## Ionisation energy, electron affinity and band gap of single layers

Here you find calculated ionisation energy, electron affinity and band gap for 6 single layers. The method is LDA, and the program is ABINIT. Structure relaxation was a separate step. It used another method, r2SCAN.

```json
[
  {"crystal": "SnO2", "ionisation energy (eV)": 8.66, "electron affinity (eV)": 5.98, "band gap (eV)": 2.679},
  {"crystal": "ZrSn3S8", "ionisation energy (eV)": 6.79, "electron affinity (eV)": 6.19, "band gap (eV)": 0.597},
  {"crystal": "HfSn3S8", "ionisation energy (eV)": 6.79, "electron affinity (eV)": 6.14, "band gap (eV)": 0.645},
  {"crystal": "SnSe2", "ionisation energy (eV)": 6.25, "electron affinity (eV)": 5.56, "band gap (eV)": 0.698},
  {"crystal": "PtSe2", "ionisation energy (eV)": 5.90, "electron affinity (eV)": 4.61, "band gap (eV)": 1.292},
  {"crystal": "SnO", "ionisation energy (eV)": 5.70, "electron affinity (eV)": 2.74, "band gap (eV)": 2.959}
]
```

Compare the band gap and electron affinity columns. Mostly, where the band gap is larger, the electron affinity is smaller. Take SnO2 and SnSe2. The band gap of SnO2 is larger (2.679 eV vs. 0.698 eV), but its electron affinity is larger (5.98 eV vs. 5.56 eV). This goes against the trend.